With the unnamed code, the minimum direct gap, minimum optical phonon frequency, maximum zone-centre phonon frequency without LO shift and lattice parameter a were computed at the PBEsol level for 8 crystals with the half-Heusler structure, which are collected in the following table.

| crystal | minimum direct gap (eV) | min. optical phonon at Γ (cm⁻¹) | max. phonon at Γ, no LO shift (cm⁻¹) | a (Å) |
|---|---|---|---|---|
| CeTeO | 0.81 | -130.47 | 186.07 | 6.630 |
| HfRhBi | 0.30 | 137.26 | 188.02 | 6.342 |
| TaIrGe | 1.61 | 180.80 | 209.18 | 5.962 |
| TiPtGe | 1.80 | 198.54 | 247.11 | 5.920 |
| HfRhP | 0.98 | 213.58 | 255.92 | 5.899 |
| ZrSeO | 1.31 | -117.60 | 263.34 | 5.924 |
| VCoSi | 1.02 | 307.63 | 372.31 | 5.362 |
| LiCuS | 0.95 | 165.85 | 388.14 | 5.478 |

Crystals with a higher maximum zone-centre phonon frequency without LO shift tend to have a smaller lattice parameter a. An exception to this tendency is ZrSeO: its maximum zone-centre phonon frequency without LO shift is higher than that of TiPtGe (263.34 cm⁻¹ against 247.11 cm⁻¹), yet its lattice parameter a is larger (5.924 Å against 5.920 Å). Among the listed crystals, the lattice parameter a of CeTeO is largest and that of VCoSi is smallest, with 6.630 Å and 5.362 Å respectively. Negative frequencies in the table above stand for imaginary phonon frequencies, and their presence means that the structure is not stable in the form considered.